# A comparison of elastic constant C11, elastic constant C13 and elastic constant C33 in crystals of space group P4mm

This table reports calculated elastic constant C11, elastic constant C13 and elastic constant C33 for 13 crystals of space group P4mm. All values come from MACE-MPA-0 calculations performed in MACE 0.3.16.

\begin{tabular}{lrrr}
\hline
crystal & C11 (GPa) & C13 (GPa) & C33 (GPa) \\
\hline
AlNiCuAg & 141 & 106.1 & 129.13 \\
LaScCu2Te2O2 & 126 & 41.3 & 79.63 \\
ZrHfTi2N4 & 445 & 142.9 & 469.06 \\
SrTiRu2Si2 & 164 & 48.7 & 60.22 \\
Ta3W3N4 & 506 & 194.7 & 323.36 \\
Co3Au3Ru2 & 220 & 149.4 & 202.86 \\
Co3Ni3Ru2 & 319 & 168.7 & 329.23 \\
ScVMnCo & 241 & 99.1 & 176.83 \\
ScNb3Al12 & 198 & 82.1 & 190.84 \\
SrHfRu2Si2 & 170 & 61.9 & 99.02 \\
SrZrRu2Si2 & 179 & 65.0 & 102.18 \\
YSc4InN6 & 371 & 104.7 & 266.51 \\
Mn3Zn2Cr3C2 & 260 & 91.0 & 270.31 \\
\hline
\end{tabular}

The elastic constant C11 ranges from 126 GPa for LaScCu2Te2O2 to 506 GPa for Ta3W3N4. On the whole, a higher elastic constant C11 is accompanied by a higher elastic constant C33. SrHfRu2Si2 and AlNiCuAg go against this tendency. SrHfRu2Si2 has the higher elastic constant C11 of the two (170 GPa against 141 GPa). Yet its elastic constant C33 is lower: 99.02 GPa against 129.13 GPa. No steady trend in elastic constant C11 is seen when one element is exchanged for the one below it in its group: SrTiRu2Si2 164 GPa, SrZrRu2Si2 179 GPa, SrHfRu2Si2 170 GPa. The 3 crystals that contain nitrogen have a mean elastic constant C11 of 441 GPa, compared with 202 GPa for the remaining ones.